We calculate the mean nearest-neighbour distance, formation energy and effective electron mass of 10 crystals of space group R3m with PBEsol, using Quantum ESPRESSO, and collect the results in the table below.

| crystal | mean nearest-neighbour distance (Å) | formation energy (eV/atom) | electron mass (mₑ) |
|---|---|---|---|
| SrCa3Al6O13 | 1.87 | -3.063 | 0.46 |
| Al3In2N5 | 1.93 | -0.797 | 0.16 |
| AlAgPt3O8 | 2.00 | -0.833 | 1.05 |
| SrTiO3 | 2.06 | -3.277 | 0.61 |
| Zn4CdS5 | 2.33 | -0.765 | 0.16 |
| Al3In2As3P2 | 2.44 | -0.351 | 0.09 |
| Al4SbAs2P | 2.45 | -0.351 | 0.33 |
| Zn5Cd2Se7 | 2.46 | -0.611 | 0.08 |
| Zn5Te3Se2 | 2.52 | -0.474 | 0.08 |
| ZnPbSe2 | 2.56 | -0.419 | 0.43 |

As a rule, where the formation energy is higher, the mean nearest-neighbour distance is larger too. The tendency does not hold for Al3In2As3P2 and Zn5Te3Se2. With -0.351 eV/atom against -0.474 eV/atom, Al3In2As3P2 has the higher formation energy, yet its mean nearest-neighbour distance (2.44 Å) is smaller than that of Zn5Te3Se2 (2.52 Å). On average, the formation energy comes to -2.391 eV/atom for the 3 crystals that contain oxygen and to -0.538 eV/atom for the rest.